**Computed volume per atom and density of crystals that contain lead**

Below are volume per atom and density of 11 crystals that contain lead, calculated with SevenNet-0 using SevenNet. The mean atomic mass is not a calculated result. It follows from the formula.

| crystal | structure | volume per atom (Å³) | mean atomic mass (u) | density (g/cm³) |
|---|---|---|---|---|
| Pb4As | I4/mmm | 29.912 | 180.7 | 10.0 |
| Rh3Pb2S2 | R-3m | 19.658 | 112.5 | 9.5 |
| WPbO4 | I4_1/a | 15.757 | 75.8 | 8.0 |
| BaPbO3 | R3m | 16.560 | 78.5 | 7.9 |
| Nb2Pb4O9 | P-3m1 | 16.567 | 77.2 | 7.7 |
| LaTaPb2O6 | Pmm2 | 18.069 | 83.0 | 7.6 |
| Pb3SeS2 | I4/mmm | 28.100 | 127.4 | 7.5 |
| HgSnPb2S4 | P2/m | 25.110 | 107.7 | 7.1 |
| PbTeO3 | P2_1/m | 18.090 | 76.6 | 7.0 |
| Zr3PbO4F6 | Fm-3m | 12.183 | 47.1 | 6.4 |
| BaCa2PbO | P4/mmm | 27.691 | 88.1 | 5.3 |

Volume per atom ranges from 12.183 Å³ for Zr3PbO4F6 up to 29.912 Å³ for Pb4As. On the whole, volume per atom follows mean atomic mass: where the mean atomic mass is higher, the volume per atom tends to be larger.

Rh3Pb2S2 and BaCa2PbO go against this: Rh3Pb2S2 has the higher mean atomic mass of the two (112.5 u against 88.1 u), yet its volume per atom is smaller, 19.658 Å³ against 27.691 Å³. The 7 crystals that contain oxygen have a mean volume per atom of 17.845 Å³, the others one of 25.695 Å³.